We collect here the lattice parameter a, density, density of states near the Fermi level and Fermi velocity of 13 crystals of the WC type. HSE06 calculations in the unnamed plane-wave code provide every value.

```
crystal  a (Å)  density (g/cm³)  DOS within 0.2 eV of the Fermi level (states/eV per atom)  mean Fermi velocity (×10⁵ m/s)
TiTe     3.636              7.1                                                      0.185                           2.563
YTe      4.102              6.1                                                      1.168                           3.186
VSe      3.262              7.3                                                      0.607                           4.128
NbC      3.042              7.6                                                      0.651                           4.337
TaC      3.038             14.0                                                      0.659                           4.432
LuTe     4.021              9.0                                                      0.849                           4.476
MoC      2.888              8.9                                                      0.153                           6.433
NbS      3.275              6.8                                                      0.513                           6.783
AgPd     2.838             11.0                                                      0.355                           7.740
MoP      3.201              7.5                                                      0.289                           7.853
WN       2.839             16.4                                                      0.426                           8.402
AgPt     2.773             15.6                                                      0.309                          11.182
CuAg     2.784              9.4                                                      0.247                          14.053
```

The table shows a tendency for the density to decrease as the lattice parameter a increases. One exception involves LuTe and VSe. Although LuTe has the larger lattice parameter a, with 4.021 Å against 3.262 Å, its density of 9.0 g/cm³ is higher than that of VSe, 7.3 g/cm³. The comparison of TaC with CuAg gives a further counterexample. Here TaC has the larger lattice parameter a (3.038 Å against 2.784 Å), and its density nonetheless is higher (14.0 g/cm³ against 9.4 g/cm³). A mean lattice parameter a of 3.920 Å characterizes the 3 crystals that contain tellurium, while the remaining crystals average 2.994 Å.